**Crystals that contain oxygen and their minimum direct gap and volume per atom**

We calculated the minimum direct gap and volume per atom of 15 crystals that contain oxygen with r2SCAN+D3(BJ), using the unnamed plane-wave code, and the results are collected in the table.

| crystal | structure | minimum direct gap (eV) | volume per atom (Å³) |
|---|---|---|---|
| Na2Be2O3 | P2_1/c | 5.3 | 8.769 |
| ZnH14C14N2Cl2O | P-1 | 2.1 | 10.564 |
| HfSiO4 | I4_1/amd | 6.4 | 10.712 |
| SrCaTi2O6 | I-42m | 2.6 | 11.436 |
| H2SeC10O2F4 | P-1 | 3.3 | 11.813 |
| Al2Si4O11 | P-1 | 5.0 | 12.794 |
| AuO | P2_1/c | 0.7 | 14.466 |
| La2ReO5 | P4/n | 1.2 | 14.544 |
| GeO2 | P6_222 | 4.1 | 16.234 |
| RbSrCO3F | P-6m2 | 4.8 | 16.397 |
| CeSO | half-Heusler | 1.4 | 18.540 |
| RuC3Br2O3 | C2/m | 2.6 | 19.288 |
| TiO2 | P6_222 | 4.0 | 19.554 |
| BaScIO2 | Cmcm | 3.5 | 24.009 |
| BaInIO2 | Cmcm | 2.9 | 25.433 |

The largest volume per atom in the table belongs to BaInIO2, at 25.433 Å³, and the smallest to Na2Be2O3, at 8.769 Å³. In this set, the minimum direct gap does not follow the volume per atom in any recognisable way.

A calculation of this kind does not establish that each crystal can be made, and some of these are known only on paper.